## Minimum optical phonon frequency, maximum zone-centre phonon frequency without LO shift and volume per atom in a set of crystals of three elements

The following table contains calculated values: the minimum optical phonon frequency, maximum zone-centre phonon frequency without LO shift and volume per atom of 19 crystals of three elements, obtained with PBE in the unnamed plane-wave code.

```
crystal   structure  min. optical phonon at Γ (cm⁻¹)  max. phonon at Γ, no LO shift (cm⁻¹)  volume per atom (Å³)
TaNO         P2_1/c                              125                                 808.5                10.865
YAlO3        I4/mcm                             -175                                 766.1                10.300
TiZnIr2     Heusler                              160                                 237.2                14.373
Ta6SiC5        C2/m                               64                                 622.8                12.163
MgTiO3          R-3                              214                                 689.3                10.522
NaLuSe2        R-3m                              102                                 181.2                25.101
TiSiC2        P-4m2                              260                                 747.8                11.880
Zn4SeS3        P3m1                               49                                 320.6                20.991
Mg4Bi2O9      P-3c1                               68                                 595.7                11.931
Si5GeP8          Pm                             -152                                 527.9                20.694
Rb5AgSe3      P-62m                               20                                 146.1                42.583
Ga3Sb2As       Imm2                               55                                 239.0                27.805
InAlSb2         R3m                               40                                 297.5                33.171
CoMoSi4      P4/mmm                              180                                 419.6                14.242
Cu3AgPt         R3m                               48                                 238.1                14.039
TaNb2Bi3         Cm                               54                                 201.7                23.280
Ta4NbC5        C2/m                              100                                 644.8                11.224
Ge2BC2       I4/mmm                             -302                                1532.8                12.507
Ga5BiSb4      I-4m2                               35                                 210.9                30.671
```

- As the volume per atom increases, the maximum zone-centre phonon frequency without LO shift mostly decreases.
- InAlSb2 and TaNb2Bi3 form an exception: with volume per atom values of 33.171 Å³ and 23.280 Å³, the maximum zone-centre phonon frequency without LO shift of InAlSb2 (297.5 cm⁻¹) is higher than that of TaNb2Bi3 (201.7 cm⁻¹).
- Rb5AgSe3 shows the largest volume per atom in the table (42.583 Å³), while the smallest belongs to YAlO3 (10.300 Å³).
- Separating the 3 crystals that contain antimony from the others gives mean volumes per atom of 30.549 Å³ and 16.668 Å³, respectively.

PBE usually gives volumes slightly larger than measured, and hence densities that are slightly too low. Negative entries in the phonon table should be read as imaginary frequencies. A structure that shows one is not stable in the form given.